# Density and volume per atom across crystals of two elements

Below are density and volume per atom of 10 crystals of two elements. The values come from r2SCAN calculations run in the unnamed plane-wave code.

| crystal | structure | density (g/cm³) | volume per atom (Å³) |
|---|---|---|---|
| Ta2C | CdI2 type | 15.0 | 13.81 |
| FeAu | R-3m | 13.9 | 15.13 |
| HfC | wurtzite | 10.7 | 14.79 |
| TiO | NiAs type | 5.5 | 9.58 |
| SbAs | zinc blende | 4.8 | 34.14 |
| Ti3Al | Fm-3m | 4.3 | 16.58 |
| Si2Sb | antifluorite | 4.2 | 23.63 |
| SbP | zinc blende | 4.1 | 31.19 |
| Ga2S3 | P-3m1 | 3.9 | 19.99 |
| RbCl | CsCl type | 3.3 | 30.41 |

Density ranges from 3.3 g/cm³ for RbCl to 15.0 g/cm³ for Ta2C. In most pairs of crystals, the one with the larger volume per atom has the lower density. An exception: SbAs has a larger volume per atom than Ga2S3 (34.14 Å³, 19.99 Å³), while its density of 4.8 g/cm³ is higher than the 3.9 g/cm³ of Ga2S3. Despite more volume per atom, SbAs is denser than Ga2S3. Its atoms are heavier on average, 98.34 u against 47.13 u. With density equal to mean atomic mass over volume per atom, that explains the difference.